The 11 point defects in crystals that contain nitrogen in this table are compared by substitution energy and density of states near the Fermi level. The calculations used PBE and were run in CP2K.

```
crystal     crystal structure                      defect  substitution energy (eV)  DOS within 0.4 eV of the Fermi level (states/eV per atom)
Ti3Al2MoN2               P3m1   O-doped, cell of 32 atoms                      -1.1                                                      0.520
TaW2Mo2N5               P-6m2  Nb-doped, cell of 40 atoms                      -2.2                                                      0.490
HfTiN                    Cmmm   O-doped, cell of 24 atoms                      -1.3                                                      0.482
VMoN2                   P-3m1   W-doped, cell of 32 atoms                       0.1                                                      0.473
LaNiBN                 P4/nmm  Zn-doped, cell of 32 atoms                       1.2                                                      0.430
MoN                  P6_3/mmc   C-doped, cell of 32 atoms                       0.3                                                      0.426
ZrTi2N3                I4/mmm  Hf-doped, cell of 30 atoms                      -0.3                                                      0.407
WMo3N4                  P-3m1  Bi-doped, cell of 32 atoms                       6.0                                                      0.407
Ti3CN2                  P-3m1  Cl-doped, cell of 24 atoms                       3.5                                                      0.388
TaNbCN                   P3m1  Pb-doped, cell of 36 atoms                       7.3                                                      0.353
Mg3ZnN                  Pm-3m  In-doped, cell of 35 atoms                      -0.1                                                      0.302
```

Crystals with a higher substitution energy tend to have a lower density of states near the Fermi level. Compare Bi-doped WMo3N4 (substitution energy 6.0 eV, density of states near the Fermi level 0.407 states/eV per atom) with In-doped Mg3ZnN (substitution energy -0.1 eV, density of states near the Fermi level 0.302 states/eV per atom). The substitution energy is higher for Bi-doped WMo3N4, but the density of states near the Fermi level is higher, contrary to the tendency. A further case is given by Zn-doped LaNiBN, whose substitution energy is 1.2 eV and thus higher than that of Hf-doped ZrTi2N3 (-0.3 eV). Its density of states near the Fermi level, however, is higher: 0.430 states/eV per atom for Zn-doped LaNiBN against 0.407 states/eV per atom for Hf-doped ZrTi2N3. No crystal in the table exceeds the density of states near the Fermi level of O-doped Ti3Al2MoN2, which is 0.520 states/eV per atom, and none falls below that of In-doped Mg3ZnN, which is 0.302 states/eV per atom. Here the defects are neutral. In computing their energies, atoms are taken from or returned to the pure elements.